**A table of density, formation energy and lattice parameter b for crystals of space group Cmcm that contain lead**

Take 6 crystals of space group Cmcm that contain lead. Their density, formation energy and lattice parameter b were worked out with LDA in SIESTA 5.4.2, and that is what the table shows. Keep in mind that the mean atomic mass is fixed by the formula and isn't calculated.

```
crystal,density (g/cm³),mean atomic mass (u),formation energy (eV/atom),b (Å)
Pb3SO6,7.3,75.0,-1.5277,11.7136
Pb2O3,10.3,92.5,-1.2220,10.9685
Pb3SeO6,7.2,79.7,-1.0297,12.2572
PbSe,8.7,143.1,-0.5392,11.7179
ZrPb2,11.5,168.5,-0.1417,15.7001
Ge3Pb,6.5,106.3,0.1642,12.0720
```

If you run down the column, ZrPb2 has the largest lattice parameter b at 15.7001 Å, and Pb2O3 has the smallest at 10.9685 Å. Looking across the table, a higher formation energy tends to come with a larger lattice parameter b.

An exception is Pb2O3: its formation energy is higher than that of Pb3SO6 (-1.2220 eV/atom against -1.5277 eV/atom), yet its lattice parameter b is smaller (10.9685 Å against 11.7136 Å). Averaged over the 3 crystals that contain oxygen, the lattice parameter b is 11.6464 Å. For the remaining ones it is 13.1633 Å.